Here are calculated values for 9 crystals that contain ruthenium, covering shear modulus and minimum optical phonon frequency, obtained with PBEsol using the unnamed code.

| crystal | structure | shear modulus (GPa) | min. optical phonon at Γ (cm⁻¹) |
|---|---|---|---|
| Ta2CoRu | P4/mmm | 52.28 | −37.37 |
| Al6Ni3PtRu2 | P4/mmm | 88.41 | 63.36 |
| HfTaNbRu3 | P4mm | 80.07 | 71.67 |
| Co2RuSi6 | P-3m1 | 58.59 | 101.35 |
| Co2NiRuSi8 | Pmmm | 64.61 | 109.23 |
| Ru2SiGe | P2_1 | 99.78 | 135.67 |
| TaRu | P4/mmm | 77.97 | 140.07 |
| VRuGe2 | Heusler | 32.40 | 158.17 |
| PdRuGe | half-Heusler | 54.18 | 200.24 |

Sorting by minimum optical phonon frequency tells little about the shear modulus here, as the two do not appear to be related. The mean minimum optical phonon frequency is 164.69 cm⁻¹ over the 3 crystals that contain germanium and 74.72 cm⁻¹ over the others.

The phonon frequencies are given with a sign convention in which imaginary values appear as negative numbers. If you see one, the structure is not stable in the form shown.